# Calculation record: maximum zone-centre phonon frequency without LO shift, longitudinal speed of sound and shear modulus of crystals of space group P4/mmm

This table contains 11 crystals of space group P4/mmm. For each, the maximum zone-centre phonon frequency without LO shift, longitudinal speed of sound and shear modulus were calculated with PET-OMAD-S in UPET.

```
crystal,"max. phonon at Γ, no LO shift (cm⁻¹)",longitudinal speed of sound (km/s),shear modulus (GPa)
Nb2SiC,500.15,6.943,90
SrMg4Si3,401.88,6.342,39
TiGa,262.15,5.505,61
Sc2GaAg,230.57,4.685,34
ZnHgS2,299.99,4.119,33
In2Pt8P,332.05,4.079,60
LuBi2ClO4,499.52,3.896,46
InAg6Au,163.83,3.704,35
Cs2GaTlCl6,247.85,3.122,11
CaSnBi2,151.85,2.782,14
CsHgIBr2,142.26,2.658,11
```

Nb2SiC shows the highest maximum zone-centre phonon frequency without LO shift in the table, 500.15 cm⁻¹. The lowest maximum zone-centre phonon frequency without LO shift, 142.26 cm⁻¹, belongs to CsHgIBr2. In most cases, a higher shear modulus goes with a higher maximum zone-centre phonon frequency without LO shift. Compared with SrMg4Si3, TiGa has a higher shear modulus (61 GPa against 39 GPa) but a maximum zone-centre phonon frequency without LO shift that is lower (262.15 cm⁻¹ against 401.88 cm⁻¹). This pair runs against the tendency.